# Volume per atom and density of crystals that contain arsenic

Below are the volume per atom and density of 16 crystals that contain arsenic. They were calculated with PBE. The program was the unnamed code. The column for mean atomic mass needs no calculation. It is taken from the chemical formula.

```
crystal        structure  volume per atom (Å³)  density (g/cm³)  mean atomic mass (u)
OsAs2               Pnnm                17.391             10.8                113.36
FeAs2               Pnnm                15.280              7.5                 68.56
AlFe6AsN2          I-42m                10.453              7.4                 46.50
CoNiAsP             P3m1                13.208              7.0                 55.88
Ba2VAsO6          P4/mmm                13.285              6.2                 49.65
In3SbAsP          Cmc2_1                25.606              6.2                 95.35
Ta2NbAsO10            Pm                13.640              6.0                 49.27
LiSn2As2            R-3m                24.143              5.4                 78.84
In3Sb2As            C222                34.123              5.4                110.48
AlGa4In7As12          P1                27.056              5.1                 83.69
AlGa2InSb2As2         Cm                28.283              5.0                 84.33
B2AsN               P3m1                 9.871              4.6                 27.64
NbAsO4              Pnna                13.934              4.6                 38.64
Al3In3Sb2AsP3       Amm2                26.665              4.3                 69.73
Al2GaInAs2P2         R3m                23.567              4.0                 56.29
SrCa3LiGaAs4          Cm                25.304              3.8                 58.42
```

Where the mean atomic mass is higher, the volume per atom is usually larger too. OsAs2 and Al3In3Sb2AsP3 go against this tendency. The mean atomic mass of OsAs2 is higher, at 113.36 u against 69.73 u. Yet its volume per atom is smaller, at 17.391 Å³ against 26.665 Å³. CoNiAsP and NbAsO4 form another exception. CoNiAsP has the higher mean atomic mass, at 55.88 u against 38.64 u. Yet its volume per atom is smaller, at 13.208 Å³ against 13.934 Å³.